Results for crystals of three elements: maximum zone-centre phonon frequency without LO shift, band gap, density and mean nearest-neighbour distance

We report the maximum zone-centre phonon frequency without LO shift, band gap, density and mean nearest-neighbour distance of 7 crystals of three elements. All values were computed with PBEsol in VASP 6.6.1.

```
crystal   structure  max. phonon at Γ, no LO shift (cm⁻¹)  band gap (eV)  density (g/cm³)  mean nearest-neighbour distance (Å)
Al2CuPt      P4/mmm                                320.77          0.000              9.5                                2.619
AlAg2Pd       F-43m                                216.13          0.000              9.4                                2.719
Ga2PbH2       P-3m1                               1329.12          0.000              7.7                                1.869
Cs2Ge2O3       R-3m                                621.61          0.928              4.7                                2.245
LaSc3N4       P-43m                                582.31          2.071              4.3                                2.150
Al2BAs3        Imm2                                598.23          0.614              4.1                                2.215
InH2F        P4/mmm                               1639.17          0.000              3.7                                1.947
```

Crystals with a higher maximum zone-centre phonon frequency without LO shift tend to have a smaller mean nearest-neighbour distance. The trend is not strict. An exception appears for Cs2Ge2O3 and LaSc3N4. Their maximum zone-centre phonon frequencies without LO shift are 621.61 cm⁻¹ and 582.31 cm⁻¹, so the maximum zone-centre phonon frequency without LO shift of Cs2Ge2O3 is higher. Their mean nearest-neighbour distances are 2.245 Å and 2.150 Å, so the mean nearest-neighbour distance of Cs2Ge2O3 is larger. The maximum zone-centre phonon frequency without LO shift reaches its maximum of 1639.17 cm⁻¹ for InH2F. Its minimum, 216.13 cm⁻¹, belongs to AlAg2Pd.